The table below lists volume per atom and net spin moment per atom for 10 crystals of four elements, calculated with PBE in VASP 6.6.1.

| crystal | volume per atom (Å³) | net moment per atom (μB) |
|---|---|---|
| NbRuPb2O6 (P4/mmm) | 13.2 | 0.11 |
| BaMgMnO3 (Imm2) | 13.8 | 0.00 |
| Nb9Fe2Co2Si (I4/mcm) | 15.7 | 0.00 |
| K2NaNiAs2 (Ibam) | 26.9 | 0.00 |
| Fe2CuPd3C (Fd-3m) | 12.8 | 0.00 |
| Lu2Fe2CoSi5 (Ibam) | 14.4 | 0.00 |
| Al4CoNi2Pt (P4mm) | 12.7 | 0.06 |
| Ti2Cr2WB5 (R-3m) | 10.3 | 0.02 |
| Fe4RuSiB2 (I4/mcm) | 10.2 | 0.93 |
| Fe2CoNi5Pt8 (I-42m) | 13.6 | 0.81 |

As a tendency, the crystals whose volume per atom is larger show a smaller net spin moment per atom. One departure from this concerns Fe2CoNi5Pt8 and Ti2Cr2WB5. Although the volume per atom of Fe2CoNi5Pt8 is larger, at 13.6 Å³ against 10.3 Å³, its net spin moment per atom is larger, at 0.81 μB against 0.02 μB. Among these crystals the volume per atom is largest for K2NaNiAs2 (26.9 Å³) and smallest for Fe4RuSiB2 (10.2 Å³).